### Table of point defects in crystals that contain molybdenum with their computed change in volume per atom, substitution energy and distance to the site's neighbours

For 17 point defects in crystals that contain molybdenum we calculated the change in volume per atom, substitution energy and distance to the site's neighbours with r2SCAN in the unnamed plane-wave code, and the table collects the results.

```
crystal	crystal structure	defect	change in volume (%)	substitution energy (eV)	mean distance to neighbours (Å)
W2MoN3	R32	Cl-doped, cell of 24 atoms	4.8	4.5	2.436
WMo7N8	Pmm2	Sn-doped, cell of 32 atoms	2.4	3.8	2.390
TaMo3N4	P-3m1	In-doped, cell of 32 atoms	1.9	2.8	2.358
Al5Mo	R-3c	Sn-doped, cell of 36 atoms	1.5	1.6	2.850
NbMo3C2N2	P3m1	S-doped, +1.2% biaxial strain in the (0001) plane, cell of 32 atoms	1.3	1.5	2.356
NbAl10Mo	R-3	Sn-doped, cell of 48 atoms	1.0	1.2	2.879
MoO2	fluorite	F-doped, cell of 48 atoms	0.3	0.8	2.229
MoSi3C4	P3m1	Al-doped, cell of 32 atoms	0.9	0.8	1.987
MoP	WC type	Re-doped, cell of 36 atoms	-0.2	0.8	2.445
LaMo6S8	R-3	Se-doped, cell of 30 atoms	0.9	0.4	2.622
TaMoN	P4/nmm	V-doped, cell of 24 atoms	-1.2	0.4	2.187
ZrMo2	I4_1/amd	Ti-doped, −0.8% biaxial strain in the (001) plane, cell of 24 atoms	-0.7	0.4	3.145
MoSi5C6	Cm	B-doped, cell of 36 atoms	0.7	0.4	2.057
WMo2C3	P-6m2	V-doped, cell of 24 atoms	-1.0	0.0	2.175
Mo3Te4	R-3	V-doped, cell of 28 atoms	-1.1	0.0	2.743
MoSi2	P6_222	Nb-doped, cell of 27 atoms	1.0	-0.2	2.637
Al6CuIrMo	I4mm	Au-doped, cell of 36 atoms	1.2	-0.8	2.610
```

Of all the crystals here, Cl-doped W2MoN3 has the largest change in volume per atom, at 4.8 %, and V-doped TaMoN has the smallest, at -1.2 %. The change in volume per atom and the substitution energy mostly go up together here. Where the change in volume per atom is larger, the substitution energy is usually higher too. Not every pair fits. For Au-doped Al6CuIrMo the change in volume per atom is 1.2 % and for Re-doped MoP it is -0.2 %, so Au-doped Al6CuIrMo is ahead there. Its substitution energy, however, is lower: -0.8 eV for Au-doped Al6CuIrMo, 0.8 eV for Re-doped MoP. Look also at Nb-doped MoSi2 and F-doped MoO2. Here Nb-doped MoSi2 has the larger change in volume per atom, 1.0 % against 0.3 %, while its substitution energy, at -0.2 eV, is lower than that of F-doped MoO2, which is 0.8 eV. The 3 crystals that contain tungsten have a mean change in volume per atom of 2.1 %. For the rest, the mean is 0.5 %.

All defects here are neutral. Their energies assume that atoms are exchanged with the pure elements.